For 10 crystals that contain selenium, the volume per atom and band gap were calculated with AM05, using SIESTA 5.4.2. The values are collected below.

```
crystal       structure  volume per atom (Å³)  band gap (eV)
Mg3CdSe2S2         Cmm2                25.364            2.3
Y2Se3              R-3c                28.311            2.0
Zn4SeS3            P3m1                20.541            1.7
Mg3Hg3SeS5           Cm                25.091            0.8
Cd4Te3Se             Cm                32.699            0.6
Ga2SeO2          I4/mmm                13.481            0.0
TaInSe2           P-6m2                23.401            0.0
SnSe          rock salt                27.187            0.0
Sn2Pb6Te5Se3       Amm2                31.823            0.0
SrSn2PbSe6         Imm2                28.880            0.0
```

There is no clear connection here between the band gap and the volume per atom.